### Calculated density and band gap of crystals of space group R3

The table lists density and band gap for 9 crystals of space group R3, calculated with PBE in VASP 6.6.1. The mean atomic mass is not a calculated result. It follows from the chemical formula.

| crystal | density (g/cm³) | mean atomic mass (u) | band gap (eV) |
|---|---|---|---|
| Al3GaPd4 | 8.05 | 72 | 0.000 |
| LaRu2SbO6 | 7.47 | 56 | 0.000 |
| Fe4TeS7 | 5.63 | 48 | 0.186 |
| TiCu2WO6 | 6.98 | 45 | 0.506 |
| HfFe2PbO6 | 8.03 | 59 | 0.889 |
| ScAlGa2S6 | 3.49 | 40 | 1.392 |
| LuScAlInO6 | 5.91 | 46 | 3.671 |
| Na3NbH6O7 | 2.65 | 16 | 4.473 |
| AlB5N6 | 3.42 | 14 | 5.226 |

Al3GaPd4 has the highest density, at 8.05 g/cm³. Na3NbH6O7 has the lowest, at 2.65 g/cm³. Where the density is higher, the mean atomic mass is usually higher too. The tendency does not hold for TiCu2WO6 compared with Fe4TeS7. With density values of 6.98 g/cm³ and 5.63 g/cm³, their mean atomic masses are 45 u and 48 u, so the mean atomic mass of TiCu2WO6 is lower. Although its atoms are heavier, Fe4TeS7 is less dense than TiCu2WO6. This is because its atoms take up more room, 14.14 Å³ per atom against 10.82 Å³, and the difference in volume outweighs the difference in mass.

PBE usually gives volumes slightly larger than measured, and so densities slightly too low.